Computed minimum direct gap and effective electron mass for a set of crystals of space group Amm2

Using VASP with PBEsol, we calculated the minimum direct gap and effective electron mass of 13 crystals of space group Amm2. The table summarizes the values. The calculations were performed on crystal structures previously relaxed with PBE.

| crystal | minimum direct gap (eV) | electron mass (mₑ) |
|---|---|---|
| KScTi2O6 | 3.12 | 4.422 |
| MgZr4ZnO10 | 4.35 | 1.754 |
| KLaTi2O6 | 2.49 | 0.973 |
| Ba2CaTi3O9 | 2.66 | 0.790 |
| CsK5S6 | 1.63 | 0.526 |
| K5LiS6 | 1.66 | 0.487 |
| Ga4Au4TeSe6S | 0.59 | 0.474 |
| MgZnSi4O10 | 4.21 | 0.406 |
| Ga4Tl4TeSe6S | 0.52 | 0.352 |
| Al4AsP3 | 1.35 | 0.303 |
| Ba3ZrSnPbO9 | 1.00 | 0.240 |
| MgZnSn4O10 | 1.32 | 0.229 |
| Ga4AsP3 | 1.04 | 0.084 |

The effective electron mass and the minimum direct gap mostly move in the same direction. A crystal with a larger effective electron mass usually also has a larger minimum direct gap. Comparing KLaTi2O6 with MgZnSi4O10 shows an exception. The effective electron mass of KLaTi2O6 is larger (0.973 mₑ against 0.406 mₑ), while its minimum direct gap is smaller (2.49 eV against 4.21 eV). The effective electron mass ranges from 0.084 mₑ for Ga4AsP3 to 4.422 mₑ for KScTi2O6.